### Calculated density, Young's modulus, Poisson's ratio and mean nearest-neighbour distance of crystals of space group I4_1md

This table reports calculated density, Young's modulus, Poisson's ratio and mean nearest-neighbour distance for 11 crystals of space group I4_1md. The calculations were made with PET-MAD-S 1.6 in UPET.

| crystal | density (g/cm³) | Young's modulus (GPa) | Poisson's ratio | mean nearest-neighbour distance (Å) |
|---|---|---|---|---|
| B2TeS2 | 4.2 | 149.82 | 0.154 | 2.01 |
| Ga2TeSe2 | 4.9 | 45.16 | 0.207 | 2.46 |
| CaCuAs | 4.9 | 89.99 | 0.263 | 2.63 |
| NaLuSeS | 5.7 | 94.59 | 0.207 | 2.72 |
| NbS | 6.6 | 175.68 | 0.331 | 2.53 |
| MoP | 7.3 | 278.78 | 0.259 | 2.45 |
| NbAs | 7.9 | 217.36 | 0.266 | 2.62 |
| NbN | 8.1 | 516.66 | 0.211 | 2.22 |
| TaSi | 10.3 | 248.42 | 0.251 | 2.58 |
| TaP | 11.2 | 247.19 | 0.257 | 2.53 |
| TaGe | 11.9 | 277.20 | 0.227 | 2.62 |

Among these crystals, the Young's modulus reaches its maximum of 516.66 GPa for NbN and its minimum of 45.16 GPa for Ga2TeSe2. Where one crystal has a higher density than another, its Young's modulus is in most cases higher too.

Compared with MoP, TaP has a higher density, 11.2 g/cm³ against 7.3 g/cm³. Its Young's modulus, however, is lower: 247.19 GPa for TaP and 278.78 GPa for MoP. Crystals that contain niobium, of which there are 3, average 303.23 GPa in Young's modulus, while the others average 178.89 GPa.